Crystals of space group P3m1, calculated elastic constant C44 and minimum optical phonon frequency

Logged here are 12 crystals of space group P3m1 with their elastic constant C44 and minimum optical phonon frequency, computed at the PET-OMat-S level using UPET.

```
crystal	C44 (GPa)	min. optical phonon at Γ (cm⁻¹)
Zn5Hg3Te8	15.65	15
HfPbSbN	0.52	18
Si6Ge7Sn2C	25.72	18
Hg3Te2S	12.09	19
AlIn2Sb2N	16.48	26
Co9Cu5	55.45	27
ZrTiTa2Co8	64.31	40
Mg2CdCo3O6	62.32	68
TiTaCrN3	143.47	68
AlGa4BN6	86.43	76
Cr3Al2WC2	110.60	76
MnFeCo9Pt	63.37	94
```

By and large, the minimum optical phonon frequency rises with the elastic constant C44. Crystals whose elastic constant C44 is higher tend to have a minimum optical phonon frequency that is higher. Compare TiTaCrN3 and MnFeCo9Pt. Although TiTaCrN3 has the higher elastic constant C44 (143.47 GPa, with 63.37 GPa for MnFeCo9Pt), its minimum optical phonon frequency is lower, at 68 cm⁻¹ against 94 cm⁻¹. Elastic constant C44 hardly separates ZrTiTa2Co8 from MnFeCo9Pt (64.31 GPa and 63.37 GPa), whereas minimum optical phonon frequency does so clearly (40 cm⁻¹ and 94 cm⁻¹).